The table below gives the volume per atom, formation energy and effective electron mass of 8 crystals that contain bismuth, all calculated with PBE+D3(BJ) in Quantum ESPRESSO 7.5.

```
crystal	volume per atom (Å³)	formation energy (eV/atom)	electron mass (mₑ)
Bi2Sb2Te2Se3S (R3m)	28.36	-0.2531	0.132
BiSbS2I2 (Pmc2_1)	29.25	-0.5964	0.320
BiSI (Pnma)	29.84	-0.6474	0.323
Bi2S2ICl (Pmn2_1)	27.53	-0.7151	0.382
Bi3SbBr4O4 (I4mm)	20.72	-1.2469	0.394
Bi2SeSCl2 (Pmc2_1)	26.55	-0.7561	0.412
CuBiCl4 (C2/m)	25.26	-0.7903	0.702
AgBiCl4 (C2/m)	27.64	-0.8788	0.766
```

Of the crystals in the table, AgBiCl4 has the largest effective electron mass, 0.766 mₑ, and Bi2Sb2Te2Se3S the smallest effective electron mass, 0.132 mₑ. The formation energy and the effective electron mass mostly run opposite: where the formation energy is higher, the effective electron mass tends to be smaller. Compare CuBiCl4 with Bi3SbBr4O4: formation energy -0.7903 eV/atom against -1.2469 eV/atom, effective electron mass 0.702 mₑ against 0.394 mₑ. The formation energy of CuBiCl4 is higher, and still its effective electron mass is larger.